Formation energy, maximum atomic spin moment and mean nearest-neighbour distance computed for crystals that contain cobalt

Listed below are the formation energy, maximum atomic spin moment and mean nearest-neighbour distance of 13 crystals that contain cobalt, as calculated using PBEsol and the unnamed code. The mean atomic mass is not a calculated quantity but follows directly from the chemical formula.

| crystal | formation energy (eV/atom) | max. spin moment of an atom (μB) | mean nearest-neighbour distance (Å) | mean atomic mass (u) |
|---|---|---|---|---|
| CoCu2Ag (P3m1) | 0.2373 | 1.71 | 2.5241 | 73 |
| Fe3CoNiPd (Amm2) | 0.0207 | 2.77 | 2.4839 | 65 |
| Zn3CoO4 (Pm) | -1.2252 | 2.22 | 1.9560 | 40 |
| Mg2Co (P6_222) | 0.0728 | 1.13 | 2.6128 | 36 |
| Fe4CoPd5 (P4/mmm) | -0.0034 | 2.91 | 2.6379 | 81 |
| Cs4NaLiCo2F12 (R3m) | -2.4470 | 2.97 | 2.1840 | 45 |
| Co12Pd3Ir (P-6m2) | 0.0996 | 1.83 | 2.4552 | 76 |
| YHfCo11 (Imm2) | -0.1155 | 1.62 | 2.3761 | 70 |
| TiFeCoO5 (Amm2) | -1.8293 | 0.88 | 1.8650 | 30 |
| Fe2CoSn (F-43m) | 0.0014 | 2.73 | 2.5502 | 72 |
| AlCoCuRu (I-4m2) | -0.0756 | 1.23 | 2.5557 | 63 |
| GaFeCo2 (Heusler) | -0.2405 | 2.73 | 2.4407 | 61 |
| Co8Si3Ge (Pm) | -0.4491 | 0.33 | 2.2934 | 52 |

The formation energy tends to be higher where the mean nearest-neighbour distance is larger, although the trend is not strict. An exception is Fe4CoPd5: its mean nearest-neighbour distance (2.6379 Å) is larger than that of CoCu2Ag (2.5241 Å), yet its formation energy (-0.0034 eV/atom) is lower than that of CoCu2Ag (0.2373 eV/atom). The largest mean nearest-neighbour distance in the table is that of Fe4CoPd5, at 2.6379 Å, whereas TiFeCoO5, at 1.8650 Å, has the smallest.